So far, 13 films that contain zirconium have been calculated with PBEsol in Quantum ESPRESSO, and their electron affinity, ionisation energy and minimum direct gap are listed in the table. These results rest on structures relaxed earlier with PBE.

```json
[
  {"crystal": "ZrHfO4(010)", "crystal structure": "P2_1/c", "film": "9.8 Å", "electron affinity (eV)": 3.67, "ionisation energy (eV)": 7.661, "minimum direct gap (eV)": 3.99},
  {"crystal": "ZrO2(100)", "crystal structure": "P4_2/mnm", "film": "9.8 Å", "electron affinity (eV)": 3.71, "ionisation energy (eV)": 7.572, "minimum direct gap (eV)": 3.86},
  {"crystal": "ZrGeO4(001)", "crystal structure": "–", "film": "11 Å, O at the surface", "electron affinity (eV)": 3.94, "ionisation energy (eV)": 7.541, "minimum direct gap (eV)": 3.64},
  {"crystal": "Zr2Ti2SO7(100)", "crystal structure": "–", "film": "8 Å, S at the surface", "electron affinity (eV)": 4.59, "ionisation energy (eV)": 7.309, "minimum direct gap (eV)": 2.72},
  {"crystal": "ZrTiO4(100)", "crystal structure": "I-4m2", "film": "7.8 Å", "electron affinity (eV)": 3.93, "ionisation energy (eV)": 6.853, "minimum direct gap (eV)": 3.18},
  {"crystal": "ZrHfSeO3(010)", "crystal structure": "–", "film": "10 Å, Se at the surface", "electron affinity (eV)": 4.59, "ionisation energy (eV)": 6.479, "minimum direct gap (eV)": 2.16},
  {"crystal": "ZrGeSO3(001)", "crystal structure": "–", "film": "11 Å, S at the surface", "electron affinity (eV)": 4.99, "ionisation energy (eV)": 6.044, "minimum direct gap (eV)": 1.50},
  {"crystal": "Zr2SnO6(010)", "crystal structure": "–", "film": "8 Å, Sn at the surface", "electron affinity (eV)": 4.24, "ionisation energy (eV)": 5.893, "minimum direct gap (eV)": 1.77},
  {"crystal": "Sr2ZrHfO6(001)", "crystal structure": "P2_1/c", "film": "8.8 Å", "electron affinity (eV)": 2.26, "ionisation energy (eV)": 5.802, "minimum direct gap (eV)": 3.55},
  {"crystal": "Zr2WO6(010)", "crystal structure": "–", "film": "8 Å, W at the surface", "electron affinity (eV)": 4.13, "ionisation energy (eV)": 5.560, "minimum direct gap (eV)": 1.43},
  {"crystal": "ZrGeSeO3(001)", "crystal structure": "–", "film": "11 Å, Se at the surface", "electron affinity (eV)": 4.62, "ionisation energy (eV)": 4.874, "minimum direct gap (eV)": 0.71},
  {"crystal": "Zr2HfO6(010)", "crystal structure": "–", "film": "8 Å, Hf at the surface", "electron affinity (eV)": 1.87, "ionisation energy (eV)": 3.876, "minimum direct gap (eV)": 2.01},
  {"crystal": "ZrSiC2(11-20)", "crystal structure": "R3m", "film": "9.9 Å", "electron affinity (eV)": 2.91, "ionisation energy (eV)": 3.662, "minimum direct gap (eV)": 0.88}
]
```

In general, the minimum direct gap is larger where the ionisation energy is higher, with some exceptions. For ZrHfSeO3(010) and Sr2ZrHfO6(001), things go the other way: ZrHfSeO3(010) leads in ionisation energy with 6.479 eV against 5.802 eV, but its minimum direct gap is smaller, at 2.16 eV compared with 3.55 eV.